A look at crystals that contain rubidium through their band gaps

For 9 crystals that contain rubidium, we calculated the band gaps with HSE06@PBE, using GPAW 26.7.0. The results are collected in the table that follows. The crystal structures used here had been relaxed beforehand with a different method, PBEsol. One column is different in kind: the mean atomic mass is simply worked out from the formula of each crystal.

| crystal | structure | band gap (eV) | mean atomic mass (u) |
|---|---|---|---|
| RbNa3F4 | Pm-3m | 6.8 | 28.8 |
| RbNaS3 | Cmc2_1 | 2.3 | 40.9 |
| Rb2KNaS6 | Cm | 2.4 | 42.5 |
| Rb2SrZnF6 | P4/mmm | 6.9 | 43.8 |
| Rb2InAgF6 | Fm-3m | 3.6 | 50.8 |
| RbTlO2 | R-3m | 2.1 | 80.5 |
| RbLuMg4Sb4 | P2/m | 0.8 | 84.5 |
| RbLiI2 | P4/mmm | 4.1 | 86.6 |
| Rb4I3F | Pm-3m | 5.1 | 92.7 |

The largest band gap belongs to Rb2SrZnF6 (6.9 eV), while RbLuMg4Sb4 has the smallest (0.8 eV). There is no evident pattern connecting the band gap with the mean atomic mass among these crystals. On average, the band gap is 5.6 eV for the 4 crystals that contain fluorine and 2.3 eV for the remaining ones.